Computed volume per atom and density of crystals that contain lead

The table below lists the volume per atom and density of 10 crystals that contain lead, calculated with CHGNet 0.3.0 in the chgnet package. The mean atomic mass follows from the formula of each crystal, so it is not a calculated result.

| crystal | structure | volume per atom (Å³) | mean atomic mass (u) | density (g/cm³) |
|---|---|---|---|---|
| Pb4Te3Se | Pm-3m | 34.24 | 161.32 | 7.824 |
| CdPbS2 | P3m1 | 29.89 | 95.93 | 5.329 |
| ZnPbTe2 | R-3m | 29.42 | 131.94 | 7.446 |
| Pb7SeS6 | C2/m | 27.62 | 122.98 | 7.394 |
| Ti4ZnPbN2 | P-6m2 | 14.41 | 61.51 | 7.089 |
| HfPbO3 | Pbam | 14.31 | 86.74 | 10.062 |
| NbPbNO2 | P4/mmm | 13.84 | 69.22 | 8.303 |
| BaTiSnPbO6 | P4_2/mmc | 13.57 | 60.71 | 7.428 |
| Hf2SiPbO8 | P2 | 11.60 | 60.02 | 8.592 |
| AlPbH2O2F3 | P-1 | 11.47 | 36.13 | 5.230 |

The largest volume per atom in the table belongs to Pb4Te3Se and the smallest volume per atom to AlPbH2O2F3. If you compare the volume per atom and the mean atomic mass column, you will see that a larger volume per atom mostly goes with a higher mean atomic mass. Not every pair fits. Take CdPbS2 (volume per atom 29.89 Å³, mean atomic mass 95.93 u) and ZnPbTe2 (volume per atom 29.42 Å³, mean atomic mass 131.94 u): CdPbS2 has the larger volume per atom, yet its mean atomic mass is lower. Averaged over the 5 crystals that contain oxygen, the volume per atom comes to 12.96 Å³. The other crystals average 27.12 Å³.